This table gives defect formation energy, maximum shift of a host atom and maximum gap near the Fermi level for 11 point defects in crystals that contain oxygen. They were computed in VASP at the PBE level.

| crystal | crystal structure | defect | defect formation energy (eV) | max. shift of a host atom (Å) | max. gap near the Fermi level (eV) |
|---|---|---|---|---|---|
| MgBeO2 | P3m1 | Be-on-Mg antisite, cell of 36 atoms | -0.51 | 0.2 | 4.5 |
| Sr2HfTiO6 | I4/m | Hf-on-Ti antisite, cell of 40 atoms | -1.05 | 0.1 | 2.8 |
| Mg5Zn2O7 | C2/m | Zn-on-Mg antisite (site 3 of 3), cell of 28 atoms | 2.89 | 0.0 | 2.6 |
| Al2Ga2GeO8 | C2/m | Cu interstitial, cell of 27 atoms | 3.21 | 0.2 | 0.5 |
| MgZnSn2O6 | R3 | Sn-on-Zn antisite, cell of 40 atoms | 1.69 | 0.2 | 1.4 |
| Mg2CdO3 | I-4m2 | Cd interstitial, cell of 31 atoms | 3.87 | 1.1 | 0.9 |
| Zn2SnO4 | spinel | Zn-on-Sn antisite, cell of 28 atoms | 3.05 | 0.1 | 0.7 |
| Zn4CdO5 | R3m | O vacancy (site 2 of 5), cell of 29 atoms | 3.29 | 0.4 | 0.8 |
| BeCo2O3 | Imm2 | O vacancy (next to 1 Be), cell of 29 atoms | 3.81 | 0.3 | 0.2 |
| Ta2Cd2O7 | Fd-3m | Cd vacancy, cell of 43 atoms | 4.96 | 0.4 | 2.0 |
| SiGeO4 | I-4 | Si vacancy, cell of 29 atoms | 11.88 | 0.9 | 3.1 |

The largest maximum shift of a host atom in the table belongs to the Cd interstitial in Mg2CdO3, at 1.1 Å, and the smallest to the Zn-on-Mg antisite in Mg5Zn2O7, at 0.0 Å. Crystals with a larger maximum shift of a host atom mostly have a higher defect formation energy as well. The Be-on-Mg antisite in MgBeO2 and the Zn-on-Sn antisite in Zn2SnO4 go against this tendency. The maximum shift of a host atom of the Be-on-Mg antisite in MgBeO2 is larger (0.2 Å against 0.1 Å), yet its defect formation energy is lower: -0.51 eV against 3.05 eV. The mean maximum shift of a host atom is 0.6 Å for the 3 crystals that contain cadmium and 0.2 Å for the others. The defects are in the neutral charge state, and their energies are given for exchange of atoms with the pure elements.